Calculated mean nearest-neighbour distance, formation energy and density of crystals of space group I4/mmm

The 15 crystals of space group I4/mmm in the table below were treated with r2SCAN in VASP, and their calculated mean nearest-neighbour distance, formation energy and density are listed.

| crystal | mean nearest-neighbour distance (Å) | formation energy (eV/atom) | density (g/cm³) |
|---|---|---|---|
| Ce2CuO4 | 2.194 | -3.0123 | 7.3 |
| Na3ScCl4F2 | 2.347 | -2.5306 | 1.6 |
| Mg6HgO7 | 2.076 | -2.5244 | 5.2 |
| HfTi6N7 | 2.105 | -1.9656 | 6.8 |
| V2Pb3O7 | 2.106 | -1.9283 | 9.1 |
| CaSe2 | 2.638 | -1.3549 | 4.0 |
| La2Sb | 3.327 | -1.0807 | 6.7 |
| BaBe2P2 | 2.459 | -0.8577 | 4.0 |
| BaZn2As2 | 2.742 | -0.8136 | 6.0 |
| BaFe2As2 | 2.518 | -0.4528 | 6.8 |
| TiAl3 | 2.702 | -0.4377 | 3.4 |
| Sn5Te4Se | 3.106 | -0.2782 | 6.3 |
| ScCu2 | 2.657 | -0.2500 | 6.4 |
| NaGa4 | 2.671 | -0.1868 | 5.1 |
| Pd2W | 2.717 | 0.1229 | 14.5 |

Broadly speaking, the formation energy follows the mean nearest-neighbour distance: where one is larger, the other is usually higher. La2Sb and ScCu2 depart from this pattern: with 3.327 Å against 2.657 Å, La2Sb has the larger mean nearest-neighbour distance, yet its formation energy of -1.0807 eV/atom is lower than the -0.2500 eV/atom found for ScCu2. At 3.327 Å, the mean nearest-neighbour distance of La2Sb is the largest in the set. The smallest value, 2.076 Å, belongs to Mg6HgO7.